**Computed outward shift of the neighbours, maximum shift of a host atom, gap between filled and empty levels and defect formation energy of tin vacancies**

This memo covers 13 tin vacancies. For each one the table gives outward shift of the neighbours, maximum shift of a host atom, gap between filled and empty levels and defect formation energy, as calculated with rev-vdW-DF2 in VASP.

```
crystal     crystal structure                                               defect  mean outward shift of neighbours (Å)  max. shift of a host atom (Å)  gap between filled and empty levels (eV)  defect formation energy (eV)
GeSn3Se4S4              P-3m1  Sn vacancy (next to 3 S and 3 Se), cell of 35 atoms                                  -0.2                           2.78                                     0.284                         1.962
BaSnF4                 P4/nmm                         Sn vacancy, cell of 23 atoms                                   0.1                           2.08                                     3.458                         2.379
HfSnS4                   P3m1                         Sn vacancy, cell of 23 atoms                                  -0.3                           1.31                                     0.647                         3.571
SnBr2                    Pnma                         Sn vacancy, cell of 23 atoms                                   0.0                           1.03                                     1.070                        -0.253
SnSe2               CdI2 type                         Sn vacancy, cell of 26 atoms                                  -0.1                           1.00                                     0.081                         1.680
SnBiSbTe4                 R3m                         Sn vacancy, cell of 27 atoms                                  -0.1                           0.29                                     0.000                         1.293
SnSb2Te4                 R-3m                         Sn vacancy, cell of 27 atoms                                  -0.1                           0.28                                     0.000                         1.131
GeSnSe2                Pmc2_1                         Sn vacancy, cell of 31 atoms                                   0.1                           0.27                                     0.000                         1.995
MgSn3O4                  Pmm2           Sn vacancy (site 1 of 2), cell of 31 atoms                                   0.1                           0.21                                     0.000                         3.130
GeSnO2                 P4/nmm                         Sn vacancy, cell of 31 atoms                                   0.2                           0.18                                     0.000                         3.153
SnBiSbSe4                 R3m                         Sn vacancy, cell of 27 atoms                                  -0.1                           0.15                                     0.000                         2.049
SnPbTeSe               P4/nmm                         Sn vacancy, cell of 31 atoms                                   0.0                           0.12                                     0.000                         1.081
Sc2SnTe4                 R-3m                         Sn vacancy, cell of 27 atoms                                   0.0                           0.11                                     0.000                         0.568
```

Knowing the defect formation energy of a crystal here tells you little about its maximum shift of a host atom. The defect formation energy hardly differs between the Sn vacancy in GeSn3Se4S4 (1.962 eV) and the Sn vacancy in GeSnSe2 (1.995 eV), while the maximum shift of a host atom clearly does (2.78 Å and 0.27 Å).

The defect formation energy is highest for the Sn vacancy in HfSnS4, at 3.571 eV, and lowest for the Sn vacancy in SnBr2, at -0.253 eV. Averaged over the 4 crystals that contain tellurium, the defect formation energy is 1.018 eV. The others average 2.185 eV. Quick note on the defects: they are neutral, and the energies assume exchange of atoms with the pure elements.